# Calculated degree of spin polarisation near the Fermi level, lattice parameter c, density and net spin moment per atom of crystals of the NiAs type

For 7 crystals of the NiAs type, the degree of spin polarisation near the Fermi level, lattice parameter c, density and net spin moment per atom were calculated with PBE in VASP 6.6.1. The results follow.

```
crystal  degree of spin polarisation (%)  c (Å)  density (g/cm³)  net moment per atom (μB)
FeSi                                13.2  7.000             6.09                     0.419
ZnCo                                64.0  8.349             8.42                     0.674
TmSb                                85.9  7.783             7.78                     0.757
CoCu                                66.5  8.509             8.88                     0.782
ErS                                 89.4  6.779             7.41                     1.177
CrPb                                12.7  5.790             9.15                     1.732
DyBi                                82.1  7.987             9.15                     2.352
```

The lattice parameter c ranges from 5.790 Å for CrPb to 8.509 Å for CoCu. The lattice parameter c and the net spin moment per atom show no evident connection here.